# Crystals of space group P3m1: band gaps

The table below gives the band gaps of 11 crystals of space group P3m1, as calculated with HSE03 in VASP 6.6.1. All structures used here were first relaxed with r2SCAN. The mean atomic mass is not a result of the calculations. It follows directly from the chemical formula.

| crystal | mean atomic mass (u) | band gap (eV) |
|---|---|---|
| GaIn2SbP2 | 80.5 | 0.6 |
| MgSiN2 | 20.1 | 2.7 |
| Ga6As5P | 68.7 | 1.3 |
| GeC | 42.3 | 2.5 |
| GaIn2BiP2 | 95.0 | 0.0 |
| MgSnN2 | 42.8 | 0.5 |
| GaCuSeO | 57.1 | 0.7 |
| Ga2SbAs3 | 81.0 | 0.0 |
| AlGaPN | 35.4 | 0.0 |
| K3NaTeSeO8 | 33.9 | 4.5 |
| Ga3SbAs2 | 80.1 | 0.2 |

Although the mean atomic mass of GeC (42.3 u) is close to that of MgSnN2 (42.8 u), their band gaps differ markedly: 2.5 eV against 0.5 eV. A tendency is apparent: the band gap is mostly smaller in those crystals where the mean atomic mass is higher. The tendency does not hold for GaIn2SbP2 and AlGaPN. With a mean atomic mass of 80.5 u, GaIn2SbP2 lies above AlGaPN at 35.4 u, yet the band gap of GaIn2SbP2 is larger, with 0.6 eV against 0.0 eV. The 7 crystals that contain gallium have a mean band gap of 0.4 eV, while the remaining crystals have a mean of 2.5 eV.